All values in the table are calculated results: the mean nearest-neighbour distance, density and maximum zone-centre phonon frequency without LO shift of 14 crystals of three elements, obtained with PBEsol in VASP 6.6.1.

```
crystal,mean nearest-neighbour distance (Å),density (g/cm³),"max. phonon at Γ, no LO shift (cm⁻¹)"
CaCN2 (I-42d),1.50,1.8,2071
CaSeO4 (F-43m),1.89,3.0,880
Hf3TiO8 (P-4m2),2.02,9.4,706
Sc3AlN4 (Pmmm),2.16,4.3,680
MgGa2O4 (spinel),1.98,5.2,679
Al2PN (Pmn2_1),2.02,2.8,621
Al4CoRh (P4/mmm),2.46,4.8,406
ScGaP2 (P3m1),2.42,3.2,383
SrSbP (P4/nmm),2.64,4.7,354
Ga5Sb3P2 (R3m),2.47,5.1,349
Sr3PN (Pm-3m),2.72,4.1,281
Zn2AsBr (P3m1),2.43,4.8,259
NaGaTe2 (I-42d),2.74,4.4,213
SrCd2Sb2 (P-3m1),2.96,6.2,140
```

The largest mean nearest-neighbour distance we found belongs to SrCd2Sb2, at 2.96 Å. The smallest belongs to CaCN2, at 1.50 Å. In general, the mean nearest-neighbour distance goes down as the maximum zone-centre phonon frequency without LO shift goes up, although not in every case. One case that goes against this is SrSbP compared with Zn2AsBr. With a maximum zone-centre phonon frequency without LO shift of 354 cm⁻¹ against 259 cm⁻¹, SrSbP has the higher maximum zone-centre phonon frequency without LO shift, but its mean nearest-neighbour distance of 2.64 Å is larger than the 2.43 Å of Zn2AsBr.